### Computed formation energy and mean nearest-neighbour distance of some crystals of space group Pmm2

Using the unnamed code, the formation energy and mean nearest-neighbour distance of 10 crystals of space group Pmm2 were calculated with PBEsol. The results are set out in the table below.

```
crystal      formation energy (eV/atom)  mean nearest-neighbour distance (Å)
Ni5PdSi5Ge                       −0.482                                 2.32
AlCu6Si                          −0.161                                 2.52
Na4Co4As3P                       −0.384                                 2.47
LuZrHf2                           0.027                                 3.13
HfTa3Se7O                        −0.917                                 2.40
TiWSiGe                          −0.281                                 2.61
MnFe2Pd8Pt                       −0.136                                 2.69
MnNi6Pt                          −0.044                                 2.49
MnFe2Ni6Pt3                      −0.173                                 2.55
Al2In4AsP5                       −0.307                                 2.47
```

Looking down the column for mean nearest-neighbour distance, we find the largest value for LuZrHf2 (3.13 Å) and the smallest for Ni5PdSi5Ge (2.32 Å). Crystals with a larger mean nearest-neighbour distance mostly have a higher formation energy as well. The tendency has exceptions. One is TiWSiGe, which has a larger mean nearest-neighbour distance than MnNi6Pt (2.61 Å against 2.49 Å) but a formation energy of −0.281 eV/atom, lower than the −0.044 eV/atom of MnNi6Pt.